8 crystals of three elements were calculated with LDA in ABINIT. The table gives their minimum direct gaps. All geometries come from a prior relaxation with r2SCAN. The mean atomic mass is derived from the composition alone, not from the calculations.

\begin{tabular}{lrr}
\hline
crystal & minimum direct gap (eV) & mean atomic mass (u) \\
\hline
AlIn3N4 (Pm) & 0.4 & 53.4 \\
Al2InAs3 (I-4m2) & 0.8 & 65.6 \\
TaNbO5 (P2/m) & 1.8 & 50.6 \\
SrSnO3 (Imma) & 1.8 & 50.9 \\
HfSn3O8 (I-42m) & 1.9 & 55.2 \\
ZrTiO4 (I4\_1md) & 2.5 & 33.8 \\
HfTiO4 (I4\_1md) & 2.5 & 48.4 \\
Y3ScO6 (Cmc2\_1) & 3.7 & 40.8 \\
\hline
\end{tabular}

Of all entries, Y3ScO6 reaches the largest minimum direct gap (3.7 eV), while AlIn3N4 has the smallest (0.4 eV). A larger minimum direct gap tends to go with a lower mean atomic mass in this set. The trend breaks for HfSn3O8 and TaNbO5. Although the minimum direct gap of HfSn3O8 is larger, at 1.9 eV against 1.8 eV, its mean atomic mass of 55.2 u is higher than the 50.6 u of TaNbO5.